# Distance to the site's neighbours and change in volume per atom of point defects in crystals that contain magnesium

Calculated values of the distance to the site's neighbours and change in volume per atom for 9 point defects in crystals that contain magnesium are summarized below. The calculations used PBE as implemented in the unnamed code.

| crystal | crystal structure | defect | mean distance to neighbours (Å) | change in volume (%) |
|---|---|---|---|---|
| MgSiN2 | P3m1 | C-doped, cell of 36 atoms | 1.7284 | 0.732 |
| MgZn3O4 | Cm | Sn-doped, cell of 32 atoms | 2.2151 | 3.184 |
| MgCu5S6 | Cm | 6.67% Al | 2.2942 | 0.866 |
| MgBe8CdCu2 | P-4m2 | Ni-doped, cell of 48 atoms | 2.6065 | -0.588 |
| Mg2Zn3SnSe3S3 | P31m | Sb-doped, cell of 36 atoms | 2.6964 | 0.219 |
| MgZnSe2 | P4/mmm | Cl-doped, cell of 32 atoms | 2.8134 | 0.276 |
| Mg6InAg | P4/mmm | Au-doped, cell of 32 atoms | 3.0989 | -1.479 |
| Li2MgBi | P4/mmm | In-doped, cell of 32 atoms | 3.1061 | -0.561 |
| Li2Mg | Cmcm | Pb-doped, cell of 36 atoms | 3.1347 | -0.617 |

- The largest change in volume per atom in the table belongs to Sn-doped MgZn3O4 (3.184 %), and the smallest to Au-doped Mg6InAg (-1.479 %).
- A larger change in volume per atom is mostly accompanied by a smaller distance to the site's neighbours in this set, though not in every case.
- Cl-doped MgZnSe2 runs against this trend. Its change in volume per atom is larger than that of Ni-doped MgBe8CdCu2 (0.276 % against -0.588 %), yet its distance to the site's neighbours is larger (2.8134 Å against 2.6065 Å).
- A mean change in volume per atom of 1.226 % is found for the 3 crystals that contain zinc, compared with -0.275 % for the rest.